# Density of states near the Fermi level and work function of films that contain scandium

The table below lists the density of states near the Fermi level and work function of 6 films that contain scandium, all calculated with r2SCAN+rVV10 in VASP. The structures entering these calculations come from an earlier relaxation with PBEsol.

```
crystal            crystal structure                     film  DOS within 0.2 eV of the Fermi level (states/eV per atom)  work function (eV)
Sc2AgAuGe2(10-10)                  –   8 Å, Au at the surface                                                       0.47               4.130
MgScAg2(110)                       –  10 Å, Mg at the surface                                                       0.53               3.857
ScAg(110)                  CsCl type                    7.2 Å                                                       1.00               3.712
ScVB2(010)                    P2_1/m                    7.6 Å                                                       0.66               3.631
La2Sc(10-10)                       –  10 Å, Sc at the surface                                                       1.89               3.478
LiSc(110)                     P4/mmm                   12.5 Å                                                       1.22               3.160
```

The density of states near the Fermi level is highest for La2Sc(10-10), at 1.89 states/eV per atom, and lowest for Sc2AgAuGe2(10-10), at 0.47 states/eV per atom. Crystals with a larger work function tend to have a lower density of states near the Fermi level. Not every pair follows the trend. Compare ScAg(110) and ScVB2(010): the work function is 3.712 eV for ScAg(110) and 3.631 eV for ScVB2(010), while the density of states near the Fermi level is 1.00 states/eV per atom and 0.66 states/eV per atom, so here the density of states near the Fermi level is higher for the crystal whose work function is larger. The 3 crystals that contain silver have a mean density of states near the Fermi level of 0.67 states/eV per atom, while the others average 1.26 states/eV per atom.